Crystals of space group P6_3/mmc that contain silicon: calculated density, volume per atom and density of states near the Fermi level

The following table summarizes the density, volume per atom and density of states near the Fermi level of 9 crystals of space group P6_3/mmc that contain silicon, as calculated with CP2K at the PBE level. The mean atomic mass in the table is not a result of the calculations but follows directly from the chemical formula.

\begin{tabular}{lrrrr}
\hline
crystal & mean atomic mass (u) & density (g/cm³) & volume per atom (Å³) & DOS within 0.2 eV of the Fermi level (states/eV per atom) \\
\hline
Ir2Si & 138 & 16.46 & 13.869 & 0.49 \\
Pt2Si & 139 & 15.27 & 15.163 & 0.41 \\
Co2Si & 49 & 7.58 & 10.655 & 0.90 \\
Ni2Si & 48 & 7.26 & 11.085 & 0.59 \\
Fe2Si & 47 & 6.77 & 11.425 & 0.92 \\
LaSiGe & 80 & 5.65 & 23.467 & 0.63 \\
InSiB & 51 & 4.76 & 17.864 & 0.24 \\
Si2Ge & 43 & 4.30 & 16.585 & 0.46 \\
TiSi & 38 & 3.05 & 20.706 & 0.28 \\
\hline
\end{tabular}

A higher density is generally accompanied by a higher mean atomic mass, although the trend is not strict. A deviation is observed for Co2Si compared with LaSiGe. Its density is higher (7.58 g/cm³ against 5.65 g/cm³), but its mean atomic mass (49 u) is lower than that of LaSiGe (80 u).

Although the atoms of LaSiGe are heavier, LaSiGe is less dense than Co2Si. This is explained by the larger volume per atom of LaSiGe, 23.467 Å³ against 10.655 Å³, since the density is given by the mean atomic mass divided by the volume per atom. Another deviation is observed for Ni2Si, whose density is higher than that of InSiB (7.26 g/cm³ versus 4.76 g/cm³). Nevertheless, the mean atomic mass obtained for Ni2Si, 48 u, is lower than the 51 u found for InSiB. The smaller density of InSiB relative to Ni2Si is caused by the volume per atom alone: 17.864 Å³ for InSiB against 11.085 Å³ for Ni2Si. This more than offsets the heavier atoms of InSiB, given that the density is obtained by dividing the mean atomic mass by the volume per atom.